### Crystals that contain nickel: density and degree of spin polarisation near the Fermi level

We calculated the density and degree of spin polarisation near the Fermi level of 7 crystals that contain nickel with r2SCAN, using the unnamed plane-wave code. The results are listed below.

| crystal | structure | density (g/cm³) | degree of spin polarisation (%) |
|---|---|---|---|
| NiCu2SnS4 | I-4 | 4.712 | 68.3 |
| Mn3AlNi4 | Im-3m | 7.201 | 41.6 |
| Fe4Co3Ni | I4/mmm | 8.312 | 66.8 |
| FeCoNi2 | F-43m | 8.753 | 71.6 |
| V2CoNi2Si4 | P3m1 | 5.404 | 52.7 |
| Mn2Ni3Pt3 | P4mm | 13.683 | 25.9 |
| CoNi3 | Cu3Au type | 9.160 | 77.3 |

No clear trend links the degree of spin polarisation near the Fermi level to the density across these crystals. The density ranges from 4.712 g/cm³ for NiCu2SnS4 to 13.683 g/cm³ for Mn2Ni3Pt3.